Formation energy and bulk modulus of crystals that contain niobium

Using MACE at the MACE-MPA-0 level, we calculated the formation energy and bulk modulus of 6 crystals that contain niobium. The values are listed below.

| crystal | structure | formation energy (eV/atom) | bulk modulus (GPa) |
|---|---|---|---|
| Nb3CN2 | P-3m1 | -0.810 | 321.07 |
| Ta2NbMoC4 | Cmm2 | -0.213 | 334.61 |
| TaNbCo6 | P4/mmm | -0.197 | 237.71 |
| TaNbMo2 | Heusler | -0.153 | 262.74 |
| Nb6AlIn | Pm-3 | -0.106 | 121.97 |
| NbCo4Mo | F-43m | -0.061 | 211.85 |

On the whole, the bulk modulus is lower where the formation energy is higher. The trend does not hold everywhere. Compare Ta2NbMoC4 and Nb3CN2, with a formation energy of -0.213 eV/atom and -0.810 eV/atom respectively. Although Ta2NbMoC4 has the higher formation energy, its bulk modulus of 334.61 GPa is higher than the 321.07 GPa found for Nb3CN2.

Of the crystals in the table, NbCo4Mo has the highest formation energy (-0.061 eV/atom) and Nb3CN2 the lowest formation energy (-0.810 eV/atom). Averaged over the 3 crystals that contain molybdenum, the formation energy is -0.142 eV/atom. The remaining crystals average -0.371 eV/atom.